Calculated lattice parameters a of 12 crystals of space group P3m1 are given below. Method: rVV10. Program: the unnamed code. Mean atomic mass is fixed by the formula and is not a calculated quantity.

<table>
<tr><th>crystal</th><th>a (Å)</th><th>mean atomic mass (u)</th></tr>
<tr><td>Ga4TeSeS2</td><td>3.841</td><td>68.7</td></tr>
<tr><td>V3GeSnC3</td><td>3.210</td><td>47.5</td></tr>
<tr><td>MgGe2SnO5</td><td>3.253</td><td>40.9</td></tr>
<tr><td>In8MoSe6S</td><td>4.057</td><td>95.0</td></tr>
<tr><td>MgSiGe2O5</td><td>3.014</td><td>30.8</td></tr>
<tr><td>Ta2W2Se5S3</td><td>3.370</td><td>101.7</td></tr>
<tr><td>Ta2Re2Te7Se</td><td>3.694</td><td>142.2</td></tr>
<tr><td>GaIn3Se3S</td><td>4.000</td><td>85.4</td></tr>
<tr><td>Ga3GeSbSe7</td><td>3.906</td><td>79.7</td></tr>
<tr><td>Hf3WTe3Se5</td><td>3.688</td><td>124.7</td></tr>
<tr><td>Hg8WSe6S</td><td>4.364</td><td>143.4</td></tr>
<tr><td>Bi5SbTe7Se2</td><td>4.415</td><td>147.9</td></tr>
</table>

Bi5SbTe7Se2 has the largest lattice parameter a in the table (4.415 Å), MgSiGe2O5 the smallest (3.014 Å). As a tendency, lattice parameter a is larger in crystals whose mean atomic mass is higher. Against the tendency: mean atomic mass 101.7 u for Ta2W2Se5S3 and 68.7 u for Ga4TeSeS2, lattice parameter a 3.370 Å and 3.841 Å. The lattice parameter a of Ta2W2Se5S3 is thus smaller despite its higher mean atomic mass. The 9 crystals that contain selenium have a mean lattice parameter a of 3.926 Å, the others one of 3.159 Å.